Table of ionisation energy and electron affinity for films that contain silicon

The table lists the ionisation energy and electron affinity of 20 films that contain silicon, all calculated with PBEsol in GPAW.

| crystal | crystal structure | film | ionisation energy (eV) | electron affinity (eV) |
|---|---|---|---|---|
| Y2Si2O7(110) | C2/m | 5.4 Å | 6.153 | 2.40 |
| CaMgSi(001) | Pnma | 8.2 Å | 2.683 | 2.48 |
| Sr2Si(010) | Pnma | 10.2 Å | 2.658 | 2.50 |
| Si2Ge3Sn(11-20) | P3m1 | 6.1 Å, H-capped | 4.684 | 3.28 |
| Si3GeSn2(100) | Imm2 | 4.1 Å, H-capped | 4.878 | 3.47 |
| SiGeSn(100) | Imm2 | 8.2 Å, H-capped | 4.465 | 3.59 |
| SiGe(0001) | P6_3/mmc | 12.8 Å, H-capped | 4.513 | 3.64 |
| Si2GeSnC2(010) | Cm | 3.4 Å | 5.051 | 3.75 |
| Si2Sn(100) | Imma | 8.1 Å, H-capped | 4.493 | 3.83 |
| SiGeN2O(001) | P2_1 | 4.8 Å | 6.553 | 4.04 |
| Zn5Si5C5S3O2(11-20) | – | 8 Å, O at the surface | 4.563 | 4.07 |
| ZnSiAs2(110) | I-42d | 7.9 Å | 5.106 | 4.56 |
| Zn2Si2Sb2AsP(11-20) | – | 8 Å, P at the surface | 4.986 | 4.62 |
| Si4AsN3O2(110) | – | 9 Å, As at the surface | 5.511 | 4.64 |
| ZrSiO4(110) | F-43m | 8.8 Å | 5.911 | 4.80 |
| Ge2SiN4(010) | P2_1/m | 6.1 Å | 6.254 | 4.88 |
| LaTaSi2O8(100) | I-4m2 | 3.4 Å | 6.744 | 4.95 |
| SiGeO4(001) | P2_1 | 14.0 Å | 8.065 | 5.39 |
| SiCO4(110) | C222_1 | 13.3 Å | 8.581 | 5.62 |
| SnSiO4(100) | Pmn2_1 | 4.4 Å | 6.872 | 6.81 |

Crystals with a higher ionisation energy mostly have a larger electron affinity as well. Compare Y2Si2O7(110) with Si2Sn(100): a higher ionisation energy for Y2Si2O7(110) (6.153 eV against 4.493 eV) comes with a smaller electron affinity (2.40 eV against 3.83 eV). Averaged over the 9 crystals that contain oxygen, the electron affinity is 4.75 eV. For the remaining crystals it is 3.69 eV.